## Band gap and electron affinity calculated for films that contain gallium

The following table reports calculated band gap and electron affinity for 6 films that contain gallium, obtained with PBE in CP2K.

\begin{tabular}{lrrrr}
\hline
crystal & crystal structure & film & band gap (eV) & electron affinity (eV) \\
\hline
Al2GaSb3(010) & Imm2 & 13.2 Å & 0.56 & 4.15 \\
GaIn2As2P(11-20) & P3m1 & 6.3 Å & 0.61 & 4.48 \\
Al2GaSbAs2(010) & Cm & 8.4 Å & 1.04 & 4.07 \\
Ga2Se3(010) & Cc & 6.0 Å & 1.41 & 4.05 \\
AlGaInP3(010) & Cm & 8.0 Å & 1.48 & 4.14 \\
AgGaS2(110) & – & 8 Å, S at the surface & 1.62 & 4.36 \\
\hline
\end{tabular}

The electron affinity does not follow the band gap in any clear way across the table. Values of the band gap span the interval between 0.56 eV, found for Al2GaSb3(010), and 1.62 eV, found for AgGaS2(110).